Calculations with PET-OMat-S in UPET 0.3.1 supply the maximum zone-centre phonon frequency without LO shift, lattice parameter a and minimum optical phonon frequency of 14 crystals with the Heusler structure that contain gold, and these values make up the table below.

| crystal | max. phonon at Γ, no LO shift (cm⁻¹) | a (Å) | min. optical phonon at Γ (cm⁻¹) |
|---|---|---|---|
| Al2AuPd | 235 | 6.2702 | 80.2 |
| MgZn2Au | 232 | 6.3835 | 99.3 |
| AlCu2Au | 225 | 6.0844 | 145.3 |
| Ni2AuSn | 188 | 6.1893 | 127.7 |
| GaCu2Au | 169 | 6.1231 | 115.2 |
| AgAuPd2 | 169 | 6.4295 | 114.8 |
| CuAgAu2 | 156 | 6.4185 | 84.2 |
| Cu2AuSn | 150 | 6.3815 | 92.9 |
| AuPd2Ge | 149 | 6.3840 | 102.5 |
| InAg2Au | 129 | 6.7093 | 83.4 |
| MnAu2Sn | 121 | 6.7131 | 74.0 |
| Au2PdSn | 121 | 6.6856 | 82.2 |
| YTlAu2 | 92 | 7.1023 | 56.9 |
| InAuSn2 | 91 | 7.3568 | 30.7 |

The minimum optical phonon frequency is highest for AlCu2Au, which reaches 145.3 cm⁻¹, and lowest for InAuSn2, which has 30.7 cm⁻¹. On the whole, crystals with a larger lattice parameter a have a lower minimum optical phonon frequency. One exception is AgAuPd2. Its lattice parameter a of 6.4295 Å exceeds the 6.2702 Å of Al2AuPd, while its minimum optical phonon frequency, at 114.8 cm⁻¹, is higher than that of Al2AuPd, at 80.2 cm⁻¹.